This screening covers 7 crystals of space group R-3m. For each crystal, the density and volume per atom were computed at the PBEsol level using VASP.

| crystal | density (g/cm³) | volume per atom (Å³) |
|---|---|---|
| CaMg | 1.7 | 31.74 |
| K2LiBr3 | 2.9 | 30.49 |
| Al2SbP3 | 4.0 | 18.40 |
| Br | 4.9 | 26.96 |
| SrAg4Sb2 | 8.0 | 22.48 |
| PdMo | 11.4 | 14.80 |
| Au3Rh3Sb2 | 13.1 | 18.18 |

- The volume per atom of CaMg is the largest in this set, at 31.74 Å³. At the other end, PdMo has a volume per atom of 14.80 Å³.
- The density generally decreases with increasing volume per atom. This holds for most, though not necessarily all, of the crystals.
- An example against the trend is Br. Its volume per atom of 26.96 Å³ exceeds the 18.40 Å³ of Al2SbP3. Its density of 4.9 g/cm³ is nonetheless higher than that of Al2SbP3, which is 4.0 g/cm³.
- The average atomic mass is 79.9 u in Br and 44.8 u in Al2SbP3. This explains why Br is the denser of the two despite its larger volume per atom. Density is the ratio of mean atomic mass to volume per atom, and the mass term dominates here.